## Crystals that contain oxygen: calculated effective hole mass, effective electron mass and band gap

For 10 crystals that contain oxygen, the effective hole mass, effective electron mass and band gap were obtained from r2SCAN calculations in GPAW 26.7.0 and are collected in the following table.

| crystal | hole mass (mₑ) | electron mass (mₑ) | band gap (eV) |
|---|---|---|---|
| ZrHf2GeO8 (P2/m) | 1.92 | 0.572 | 3.186 |
| SiGeSn2O8 (Pmmn) | 1.44 | 0.263 | 2.482 |
| ZnSnO3 (R3c) | 2.25 | 0.222 | 1.978 |
| AgNbO3 (R-3) | 2.28 | 1.831 | 2.677 |
| VBO4 (I-4) | 2.61 | 2.703 | 3.321 |
| HfSnO3 (cubic perovskite) | 0.42 | 0.265 | 2.129 |
| Ti3ZnCdO8 (R3m) | 1.99 | 0.782 | 2.460 |
| MgZnCd2O4 (Cmc2_1) | 0.67 | 0.196 | 0.997 |
| Y3BiSe2O4 (Amm2) | 0.65 | 0.930 | 2.174 |
| GeO2 (rutile) | 1.30 | 0.253 | 2.323 |

- Of all entries, VBO4 shows the largest band gap (3.321 eV) and MgZnCd2O4 the smallest (0.997 eV).
- On the whole, crystals with a larger effective electron mass are found to have a larger band gap.
- Contrary to this tendency, Y3BiSe2O4 has a larger effective electron mass than SiGeSn2O8 (0.930 mₑ against 0.263 mₑ), while its band gap is smaller (2.174 eV against 2.482 eV).
- A mean band gap of 1.812 eV is obtained for the 3 crystals that contain zinc, and one of 2.613 eV for the remaining crystals.